Calculated degree of spin polarisation near the Fermi level, density of states near the Fermi level and net spin moment per atom of crystals of space group Pmm2

Calculated degree of spin polarisation near the Fermi level, density of states near the Fermi level and net spin moment per atom are tabulated for 7 crystals of space group Pmm2. Calculations were done with revPBE in FLEUR. The crystal structures had been relaxed with a different method, PBEsol, before these calculations. The mean atomic mass is not a calculated result. It follows from the formula.

```
crystal,mean atomic mass (u),degree of spin polarisation (%),DOS within 0.2 eV of the Fermi level (states/eV per atom),net moment per atom (μB)
Ni6PdPt,82,79.64,1.80,0.592
FeNi6Pt,75,70.23,1.24,0.873
MnNi6Pt,75,60.56,1.33,0.935
MnCoNi6,58,58.01,1.14,1.070
MnFeNi6,58,44.73,0.96,1.170
MnFeNi3Pt3,109,25.10,0.66,1.213
MnFeCoNi5,58,14.28,0.74,1.316
```

The net spin moment per atom ranges from 0.592 μB for Ni6PdPt to 1.316 μB for MnFeCoNi5. The order by net spin moment per atom is the exact reverse of the order by degree of spin polarisation near the Fermi level for every crystal in the table. Averaged over the 4 crystals that contain platinum, the net spin moment per atom is 0.903 μB. Over the remaining crystals it is 1.185 μB.